### Debye temperature and Poisson's ratio in a set of crystals of space group Imm2

This entry holds the Debye temperature and Poisson's ratio of 11 crystals of space group Imm2, as calculated with PBEsol in VASP 6.6.1.

```
crystal    elastic Debye temperature (K)  Poisson's ratio
CdHg4S5                            173.0            0.378
MgCd2S3                            245.1            0.367
Hg3Te2Se                           140.2            0.356
Cd3Te2Se                           167.3            0.353
Zn3SeS2                            322.1            0.310
Zn5TeSeS3                          294.9            0.304
Zn3Te2Se                           237.9            0.299
Ga3In2Sb5                          225.5            0.270
Ga5As4P                            350.1            0.241
Si9Sn                              518.4            0.236
Si4GeSn                            427.6            0.235
```

There is a tendency for the Debye temperature to go down as the Poisson's ratio goes up, with some exceptions. The tendency does not hold for Zn3SeS2 and Ga3In2Sb5. Although Zn3SeS2 has the higher Poisson's ratio, 0.310 compared with 0.270, its Debye temperature of 322.1 K is higher than the 225.5 K of Ga3In2Sb5. The Debye temperature is highest for Si9Sn, with 518.4 K, and lowest for Hg3Te2Se, with 140.2 K.